Table of densities of states near the Fermi level for crystals that contain phosphorus

The table lists the densities of states near the Fermi level of 7 crystals that contain phosphorus, calculated with LDA in SIESTA 5.4.2. Structure relaxation was done separately, with r2SCAN. No calculation enters the mean atomic mass, which follows from the formula.

```
crystal   structure  mean atomic mass (u)  DOS within 0.2 eV of the Fermi level (states/eV per atom)
IrPbAsP        P3m1                   126                                                       0.41
In2AsP         R-3m                    84                                                       0.53
ZrCuSiP      P4/nmm                    53                                                       0.17
YMg2PC         P4mm                    36                                                       0.10
SrPd2AsP       I4mm                    81                                                       0.39
Ca2YPC       P4/mmm                    42                                                       0.16
Ta2NbPN2         Pm                    86                                                       0.24
```

The highest density of states near the Fermi level belongs to In2AsP, the lowest to YMg2PC. Mean atomic mass and density of states near the Fermi level mostly rise together here. Compare IrPbAsP and In2AsP: the mean atomic mass is 126 u against 84 u, the density of states near the Fermi level 0.41 states/eV per atom against 0.53 states/eV per atom, so IrPbAsP combines a higher mean atomic mass with a density of states near the Fermi level that is lower. Mean density of states near the Fermi level: 0.44 states/eV per atom for the 3 crystals that contain arsenic, 0.17 states/eV per atom for the rest.